**The maximum zone-centre phonon frequency without LO shift and formation energy of crystals of space group F-43m**

The table below lists the maximum zone-centre phonon frequency without LO shift and formation energy of 9 crystals of space group F-43m, all of which were calculated with MACE-MPA-0 in MACE 0.3.16.

```
crystal	max. phonon at Γ, no LO shift (cm⁻¹)	formation energy (eV/atom)
InAgAu2	125	-0.088
GaFeNiPt	178	-0.279
TaAlNiAg	248	0.003
Mn2AlCo	277	-0.250
Li2InPd	344	-0.493
RbLiTi4O8	720	-2.744
KLaHfBiO6	756	-2.487
CsCaHfNbO6	791	-2.877
K2MgZrO4	837	-2.434
```

The two ends of the range of maximum zone-centre phonon frequency without LO shift are K2MgZrO4, with the highest maximum zone-centre phonon frequency without LO shift of 837 cm⁻¹, and InAgAu2, with the lowest maximum zone-centre phonon frequency without LO shift of 125 cm⁻¹. There is a tendency in the table for a higher maximum zone-centre phonon frequency without LO shift to go together with a lower formation energy, even if not every crystal fits it. One exception can be seen when comparing K2MgZrO4 with RbLiTi4O8. Although K2MgZrO4 has the higher maximum zone-centre phonon frequency without LO shift (837 cm⁻¹ against 720 cm⁻¹), its formation energy of -2.434 eV/atom is higher than that of RbLiTi4O8, which is -2.744 eV/atom. If the table is split into the 4 crystals that contain oxygen and the others, the mean maximum zone-centre phonon frequency without LO shift is 776 cm⁻¹ for the first group and 234 cm⁻¹ for the second. These calculations cannot tell whether every one of these crystals can be produced, and some of them are known only as hypothetical structures.